The band gap, Debye temperature and bulk modulus shown below were not measured but calculated, with r2SCAN in GPAW, for 10 crystals of four elements.

\begin{tabular}{lrrr}
\hline
crystal & band gap (eV) & elastic Debye temperature (K) & bulk modulus (GPa) \\
\hline
Cs8TeSeS2 (C2/m) & 2.195 & 103.49 & 14 \\
Ga2TeSeS (Cc) & 2.253 & 231.34 & 29 \\
Li2Ga2TeSe3 (C2) & 2.500 & 232.37 & 37 \\
MgCdHgTe3 (P3m1) & 0.789 & 159.36 & 39 \\
Cd2HgTe2Se (I-4m2) & 0.419 & 156.94 & 44 \\
SrLi2GeS4 (I-42m) & 2.548 & 349.85 & 45 \\
Al3In3As5P (P3m1) & 1.004 & 319.12 & 68 \\
In2Cu2SeS3 (C2) & 0.280 & 271.11 & 71 \\
Al3CuAs2Se2 (P-4m2) & 1.397 & 348.01 & 74 \\
Ga3InAsP3 (P3m1) & 1.143 & 372.82 & 79 \\
\hline
\end{tabular}

As a rule of thumb for this table, a higher bulk modulus mostly comes with a higher Debye temperature, even if not every pair of crystals follows it. We should not expect the rule to hold for every pair. For Cd2HgTe2Se and Ga2TeSeS, the bulk modulus values are 44 GPa and 29 GPa, so Cd2HgTe2Se has the higher one, but the Debye temperature values are 156.94 K and 231.34 K, and the Debye temperature of Cd2HgTe2Se is lower.

Likewise, In2Cu2SeS3 and SrLi2GeS4 do not follow the pattern. With 71 GPa, In2Cu2SeS3 has the higher bulk modulus, compared with 45 GPa for SrLi2GeS4, and yet the Debye temperature of In2Cu2SeS3, which is 271.11 K, is lower than that of SrLi2GeS4, which is 349.85 K. If we sort the table by bulk modulus, Ga3InAsP3 comes out on top with 79 GPa, and Cs8TeSeS2 sits at the bottom with 14 GPa. It can also help to split the table into groups. The 5 crystals that contain tellurium have a mean bulk modulus of 33 GPa, while the rest have a mean of 67 GPa.